The lattice parameter a and minimum direct gap given here for 8 crystals of space group P31m that contain antimony were obtained by calculation, using r2SCAN as implemented in the unnamed plane-wave code. Unlike the other columns, the mean atomic mass was not calculated but taken from the formula of each crystal.

| crystal | a (Å) | minimum direct gap (eV) | mean atomic mass (u) |
|---|---|---|---|
| B6Sb5P | 6.251 | 1.3 | 58.7 |
| Al5InSb6 | 7.613 | 1.2 | 81.7 |
| Al3In3SbAs3P2 | 7.197 | 1.2 | 69.5 |
| Al6Sb3As2P | 7.192 | 0.8 | 59.0 |
| Al3In3Sb2AsP3 | 7.221 | 0.4 | 69.7 |
| In6SbAs3P2 | 7.468 | 0.4 | 91.4 |
| Al2Ga3InSb6 | 7.586 | 0.3 | 92.4 |
| In6SbAs2P3 | 7.426 | 0.3 | 87.8 |

Of all crystals in the table, Al5InSb6 has the largest lattice parameter a (7.613 Å) and B6Sb5P the smallest (6.251 Å). The lattice parameter a and the mean atomic mass tend to go together in this table: a larger lattice parameter a usually comes with a higher mean atomic mass. Not every pair follows the trend. Al5InSb6, whose lattice parameter a is larger than that of In6SbAs3P2 (7.613 Å versus 7.468 Å), has a mean atomic mass of 81.7 u, which is lower than the 91.4 u found for In6SbAs3P2.